# Calculated density of states near the Fermi level, change in volume per atom and distance to the site's neighbours for point defects in crystals that contain hafnium

For 8 point defects in crystals that contain hafnium, the density of states near the Fermi level, change in volume per atom and distance to the site's neighbours were calculated with PBEsol in VASP. The results are listed in the table below.

```
crystal     crystal structure                                           defect  DOS within 0.4 eV of the Fermi level (states/eV per atom)  change in volume (%)  mean distance to neighbours (Å)
ZrHf2TiSi8               C222                                         6.25% Al                                                       0.39                  1.04                             2.77
Hf3Nb2Al3            P6_3/mcm                                         12.5% Sc                                                       0.78                  0.93                             2.80
Hf3Ti5Si8                  Pm                                         6.25% Al                                                       0.38                  0.75                             2.65
Hf2Cu                  I4/mmm  25% Zr, −0.8% biaxial strain in the (001) plane                                                       0.63                  0.60                             3.00
Zr2HfCN2                 P3m1                        H-doped, cell of 24 atoms                                                       0.29                  0.04                             2.34
HfCo                CsCl type                       Sc-doped, cell of 32 atoms                                                       0.96                 -0.01                             2.73
Hf2TiC3                  Immm                                          6.67% N                                                       0.16                 -0.38                             2.26
Hf4BC3                  Pm-3m                        O-doped, cell of 32 atoms                                                       0.20                 -1.00                             2.31
```

Of the crystals listed, ZrHf2TiSi8 with 6.25% Al has the largest change in volume per atom, 1.04 %, and O-doped Hf4BC3 has the smallest, -1.00 %. There is a general tendency for the change in volume per atom to be larger where the distance to the site's neighbours is larger. Hf2Cu with 25% Zr and ZrHf2TiSi8 with 6.25% Al run against this tendency. Although the distance to the site's neighbours of Hf2Cu with 25% Zr is larger, 3.00 Å as against 2.77 Å, its change in volume per atom (0.60 %) is smaller than that of ZrHf2TiSi8 with 6.25% Al (1.04 %). The mean change in volume per atom is -0.45 % for the 3 crystals that contain carbon and 0.66 % for all others.